# Films with (001) faces that contain oxygen and their calculated ionisation energy, electron affinity and minimum direct gap

The table below lists the ionisation energy, electron affinity and minimum direct gap of 8 films with (001) faces that contain oxygen, calculated with RPBE in SIESTA. Before these calculations, the structures were relaxed with a different method, PBEsol.

```
crystal       crystal structure    film  ionisation energy (eV)  electron affinity (eV)  minimum direct gap (eV)
HfO2(001)                rutile   9.6 Å                     5.6                     1.5                     4.13
LiAlO2(001)            P4_12_12  14.1 Å                     6.2                     2.2                     4.06
YNbO4(001)                 P2/c  10.5 Å                     6.8                     3.3                     3.57
ZrHfO4(001)                P2/c   7.9 Å                     5.5                     2.0                     3.44
KBrO4(001)               I4_1/a  13.0 Å                     7.2                     4.0                     3.22
Al4SiO8(001)               C2/m  14.8 Å                     6.4                     3.7                     2.70
Mg4ZnO5(001)               Immm  22.4 Å                     4.1                     2.1                     2.06
GeSnO4(001)              P2_1/c   7.4 Å                     7.1                     6.1                     0.95
```

- The ionisation energy ranges from 4.1 eV for Mg4ZnO5(001) to 7.2 eV for KBrO4(001).
- Crystals with a higher ionisation energy tend to have a larger electron affinity as well, although the trend is not strict.
- This does not hold for HfO2(001) and Mg4ZnO5(001). Although the ionisation energy of HfO2(001) is higher (5.6 eV compared with 4.1 eV), its electron affinity is smaller (1.5 eV compared with 2.1 eV).